Each row gives the band gap and effective electron mass of one of 12 crystals that contain yttrium, as calculated with PBEsol in VASP.

| crystal | structure | band gap (eV) | electron mass (mₑ) |
|---|---|---|---|
| Y2ReO5 | P4/n | 0.79 | 0.86 |
| YSc3Al4In4N12 | P3m1 | 1.59 | 0.52 |
| YAl3P3N | Cm | 1.08 | 0.47 |
| YSbO4 | I4_1/amd | 2.32 | 0.38 |
| RbYSeO | Pmm2 | 0.76 | 0.38 |
| Lu2YAlO6 | I4/m | 2.90 | 0.35 |
| YAlAg2H8 | I-4 | 0.47 | 0.34 |
| Y4Sc2GaInN8 | Cm | 0.71 | 0.31 |
| YTaGe2O6 | Fm-3m | 1.30 | 0.28 |
| YAl2GaN4 | I4/mmm | 1.70 | 0.22 |
| Y3AlIn2N6 | P3m1 | 1.01 | 0.19 |
| Y3In4N7 | C2/m | 1.19 | 0.16 |

Sorting by effective electron mass gives no recognisable order in band gap.